# Calculated c-axis Drude plasma energy and c-axis product of resistivity and mean free path for crystals of space group I4/mmm

The values in the table are computed ones: the c-axis Drude plasma energy and c-axis product of resistivity and mean free path of 6 crystals of space group I4/mmm, from LDA runs in VASP.

```
crystal  c-axis Drude plasma energy (eV)  c-axis product of resistivity and mean free path (×10⁻¹⁶ Ω m²)
MoSi2                                2.8                                                          41.182
WSi2                                 3.1                                                          38.951
HfH2                                 4.2                                                          17.612
TaW2                                 6.8                                                          10.128
NbW2                                 6.9                                                          10.080
In                                  10.9                                                           6.824
```

The order by c-axis product of resistivity and mean free path and the order by c-axis Drude plasma energy are exact mirror images for all crystals in the table. In has the highest c-axis Drude plasma energy in the table, at 10.9 eV, and MoSi2 has the lowest c-axis Drude plasma energy, at 2.8 eV.